# Crystals of space group I222: density and volume per atom

The table lists the density and volume per atom of 9 crystals of space group I222, calculated with PBEsol in GPAW 26.7.0. The column for the mean atomic mass is derived from the chemical formula of each crystal.

```json
[
  {"crystal": "GaIn2TlTe4", "density (g/cm³)": 7.07, "volume per atom (Å³)": 29.76, "mean atomic mass (u)": 127},
  {"crystal": "GaInTe2", "density (g/cm³)": 6.47, "volume per atom (Å³)": 28.20, "mean atomic mass (u)": 110},
  {"crystal": "Al2GaInTe4", "density (g/cm³)": 5.70, "volume per atom (Å³)": 27.27, "mean atomic mass (u)": 94},
  {"crystal": "BaTiAg2Se4", "density (g/cm³)": 5.75, "volume per atom (Å³)": 25.90, "mean atomic mass (u)": 90},
  {"crystal": "K4CrCuS4", "density (g/cm³)": 2.67, "volume per atom (Å³)": 24.92, "mean atomic mass (u)": 40},
  {"crystal": "ZrHf4SnO12", "density (g/cm³)": 4.20, "volume per atom (Å³)": 24.49, "mean atomic mass (u)": 62},
  {"crystal": "GaInSe2", "density (g/cm³)": 5.85, "volume per atom (Å³)": 24.29, "mean atomic mass (u)": 86},
  {"crystal": "Na4ZnCdS4", "density (g/cm³)": 2.99, "volume per atom (Å³)": 22.12, "mean atomic mass (u)": 40},
  {"crystal": "GaInS2", "density (g/cm³)": 4.68, "volume per atom (Å³)": 22.05, "mean atomic mass (u)": 62}
]
```

Of all entries, GaIn2TlTe4 has the largest volume per atom, at 29.76 Å³, and GaInS2 the smallest, at 22.05 Å³. A tendency is seen for the volume per atom to be larger where the mean atomic mass is higher. Against this tendency, the volume per atom of GaInSe2 (24.29 Å³) is smaller than that of K4CrCuS4 (24.92 Å³), even though the mean atomic mass of GaInSe2 (86 u) is higher than that of K4CrCuS4 (40 u). When the table is divided into the 3 crystals that contain tellurium and the rest, mean values of the volume per atom of 28.41 Å³ and 23.96 Å³ are found. A steady rise of the volume per atom is found along the series GaInS2 22.05 Å³, GaInSe2 24.29 Å³, GaInTe2 28.20 Å³, in which a single element is replaced by the next one down its group. It is not shown by calculations of this type that all of these crystals can be made. Some have so far only been described on paper.